The values in this table are formation energy, density and volume per atom for 13 crystals that contain nitrogen, calculated in UPET at the PET-OMat-S level.

```
crystal    structure  formation energy (eV/atom)  density (g/cm³)  volume per atom (Å³)
RbAgC2N2         R-3                       -0.10              2.4                  27.8
Li6I3N          I4/m                       -0.97              3.3                  21.7
AlGaSbN         Pmm2                       -0.16              5.1                  19.0
Li2Cd2PN         R3m                       -0.18              4.9                  16.1
ScAlIn2N4         Cm                       -0.70              5.2                  14.2
In4C3N         Pm-3m                        1.18              7.7                  13.7
Sc3InN4         C2/c                       -1.39              5.3                  11.9
Ta3CN2          Ima2                       -0.91             13.7                  11.8
Sc2GaInN4       Pmmm                       -0.86              5.9                  11.6
Mn6Ni2CN      P4/mmm                       -0.11              6.9                  11.4
Ta3Nb5N8        P3m1                       -1.17             10.5                  11.0
TaW4N5         P-6m2                       -0.40             15.6                  10.5
RuMoN2         P-6m2                        0.14              9.0                  10.4
```

Crystals with a higher density tend to have a smaller volume per atom, though this is a tendency rather than a strict rule. An example that does not fit is In4C3N against Sc2GaInN4: 7.7 g/cm³ against 5.9 g/cm³ in density, but 13.7 Å³ against 11.6 Å³ in volume per atom, so the volume per atom of In4C3N is larger. The mean atomic mass explains why In4C3N is denser than Sc2GaInN4 despite its larger volume per atom. Its atoms weigh 63.7 u on average, compared with 41.3 u for Sc2GaInN4, and that difference outweighs the difference in volume. Another exception shows up when Ta3CN2 is compared with Mn6Ni2CN. The density of Ta3CN2 is higher, 13.7 g/cm³ against 6.9 g/cm³, yet its volume per atom is larger: 11.8 Å³ for Ta3CN2 and 11.4 Å³ for Mn6Ni2CN. Ta3CN2 has the larger volume per atom, yet it is the denser of the two. The reason is that its atoms are heavier on average: 97.1 u against 47.3 u for Mn6Ni2CN. Density is mean atomic mass over volume per atom, so the heavier atoms more than make up for the extra room. The mean density is 13.3 g/cm³ for the 3 crystals that contain tantalum and 5.6 g/cm³ for all the others.